Computed density, mean nearest-neighbour distance and formation energy of crystals of 5 elements

Using the unnamed code with PBE+D3(BJ), we calculated the density, mean nearest-neighbour distance and formation energy of 12 crystals of 5 elements, and the results are collected in the table. Values of mean atomic mass follow from the formula alone.

\begin{tabular}{lrrrr}
\hline
crystal & density (g/cm³) & mean atomic mass (u) & mean nearest-neighbour distance (Å) & formation energy (eV/atom) \\
\hline
Sr2CaZn2Sb2O8 (I4/mmm) & 5.6 & 47.8 & 2.138 & -1.8027 \\
Sr2CaCu2Bi2O8 (I4/mmm) & 6.9 & 59.2 & 2.154 & -1.7142 \\
Hf2WMoSe3S5 (Pm) & 7.1 & 86.2 & 2.483 & -0.9888 \\
Hf2ReWSe3S5 (Pm) & 7.8 & 93.7 & 2.472 & -0.9492 \\
Hf3Sn3Te5SeS6 (P31m) & 6.4 & 100.1 & 2.673 & -0.7726 \\
TaMo2SnSe4S4 (P3m1) & 6.5 & 78.0 & 2.514 & -0.6440 \\
Al5GaIn6Se6S6 (P31m) & 4.3 & 65.0 & 2.489 & -0.6175 \\
AlGa2In3Se3S3 (Cm) & 4.6 & 70.3 & 2.490 & -0.5837 \\
Ga9In3Te2SeS9 (P31m) & 4.5 & 66.4 & 2.446 & -0.5739 \\
Al2GaIn9Te3Se9 (P31m) & 5.2 & 93.8 & 2.655 & -0.4265 \\
SiGe2SnSe4S4 (Pm) & 4.8 & 61.3 & 2.459 & -0.3295 \\
Sb3AsTe2Se3S (Cm) & 5.9 & 96.4 & 2.643 & -0.1407 \\
\hline
\end{tabular}

Mean nearest-neighbour distance and mean atomic mass tend to rise together here: where the mean nearest-neighbour distance is larger, the mean atomic mass is usually higher too. Consider AlGa2In3Se3S3 and Hf2ReWSe3S5. Although the mean nearest-neighbour distance of AlGa2In3Se3S3 is larger (2.490 Å against 2.472 Å), its mean atomic mass is lower: 70.3 u against 93.7 u. At 2.673 Å, the mean nearest-neighbour distance of Hf3Sn3Te5SeS6 is the largest listed. Sr2CaZn2Sb2O8 sits at the other end with 2.138 Å.

Not all of these crystals need be makeable, and calculations of this kind do not decide that. Some exist only on paper.